**Table: volume per atom and formation energy of crystals that contain tantalum**

You'll find 14 crystals that contain tantalum listed below together with their volume per atom and formation energy, each calculated with PBEsol using Quantum ESPRESSO.

| crystal | volume per atom (Å³) | formation energy (eV/atom) |
|---|---|---|
| SrLi2TaNbO7 (I4mm) | 11.715 | -2.822 |
| Ta2Ni (I4/mcm) | 15.196 | -0.245 |
| Sc2TaNbO8 (P1) | 10.708 | -3.219 |
| Li5TaO5 (C2/m) | 9.646 | -2.400 |
| TaVS5 (P2_1/m) | 25.733 | -0.593 |
| Ta7Co6 (R-3m) | 13.815 | -0.267 |
| Ti6TaWC8 (P2/m) | 10.067 | -0.813 |
| TiTaSiC (R3m) | 13.250 | -0.645 |
| Na2TaNbO6 (P4/m) | 11.896 | -2.637 |
| TaNbW2 (P4/mmm) | 16.457 | -0.075 |
| TaNb3N4 (Pmm2) | 10.659 | -1.347 |
| ZrTa2C3 (I4/mmm) | 11.458 | -0.780 |
| TaVMoO8 (Cm) | 13.243 | -2.370 |
| Ta3VS10 (Amm2) | 27.088 | -0.560 |

The volume per atom is largest for Ta3VS10, at 27.088 Å³, and smallest for Li5TaO5, at 9.646 Å³. If you compare two crystals, the one with the larger volume per atom usually has the higher formation energy as well.

There are exceptions, such as SrLi2TaNbO7 compared with Ti6TaWC8. The volume per atom is larger for SrLi2TaNbO7, at 11.715 Å³ rather than 10.067 Å³, and yet the formation energy is lower, at -2.822 eV/atom rather than -0.813 eV/atom. Sc2TaNbO8 is another exception: its volume per atom is larger than that of Li5TaO5 (10.708 Å³ against 9.646 Å³), yet its formation energy is lower (-3.219 eV/atom against -2.400 eV/atom). Split the table into the 3 crystals that contain vanadium and the rest, and the mean volume per atom is 22.021 Å³ in the first group and 12.261 Å³ in the second.